# Data set of point defects in crystals that contain lithium: maximum gap near the Fermi level and maximum atomic spin moment

For 9 point defects in crystals that contain lithium we calculated the maximum gap near the Fermi level and maximum atomic spin moment with HSE06@PBE, using GPAW, and collected the results in the table below. The structures used here are not relaxed with the same method. They were relaxed earlier with r2SCAN.

```
crystal   crystal structure                             defect  max. gap near the Fermi level (eV)  max. spin moment of an atom (μB)
LiBr              rock salt       Br vacancy, cell of 53 atoms                               3.756                              0.01
LiF               rock salt  Li interstitial, cell of 33 atoms                               8.808                              0.07
LiBO2                P2_1/c         Cl-doped, cell of 32 atoms                               3.213                              0.11
Li3AsO4              Pmn2_1         Cl-doped, cell of 32 atoms                               3.158                              0.22
Li2PNO2              Cmc2_1                              25% C                               4.036                              0.23
LiH2N                   I-4                            12.5% C                               3.196                              0.26
KLiNb2O6                 C2         Zr-doped, cell of 30 atoms                               2.902                              0.29
LiAsO3                  R-3          N-doped, cell of 40 atoms                               3.228                              0.30
LiTaO3                  R3c         Hg-doped, cell of 70 atoms                               3.874                              0.36
```

Sorting by maximum atomic spin moment does not put the crystals in any recognisable order of maximum gap near the Fermi level. The largest maximum atomic spin moment here is that of Hg-doped LiTaO3, 0.36 μB, and the smallest is that of the Br vacancy in LiBr, 0.01 μB.